Crystals of space group P3m1: volume per atom and density of states at the Fermi level

Listed below are 17 crystals of space group P3m1 together with their volume per atom and density of states at the Fermi level. The values come from rVV10 calculations performed in the unnamed code.

```
crystal     volume per atom (Å³)  DOS at the Fermi level (states/eV per atom)
GaInGe2Te5                 29.70                                        0.408
ScGaGe2Te5                 29.55                                        0.438
Mn2AsBr                    23.51                                        0.405
VGe2SbSe5                  24.10                                        0.337
Re2SeS3                    18.94                                        0.848
VGe2SbTe5                  29.21                                        0.504
ZrWTe2S2                   24.52                                        0.430
Mn2PI                      24.25                                        0.494
VWTe2S2                    22.26                                        0.313
Mn2PBr                     22.37                                        0.494
TiSeS                      21.07                                        0.215
ReWTe2S2                   22.21                                        0.627
ScInGe2Te5                 30.31                                        0.148
AlSiPbH                    19.59                                        0.132
ReSnSeS3                   22.07                                        0.396
Mn2SbBr                    25.22                                        0.577
Mn2PCl                     20.96                                        0.389
```

The highest density of states at the Fermi level in the table belongs to Re2SeS3 (0.848 states/eV per atom), and the lowest to AlSiPbH (0.132 states/eV per atom). The density of states at the Fermi level and the volume per atom appear to be unrelated for the crystals considered here. A mean density of states at the Fermi level of 0.624 states/eV per atom is found for the 3 crystals that contain rhenium, against 0.377 states/eV per atom for all other entries.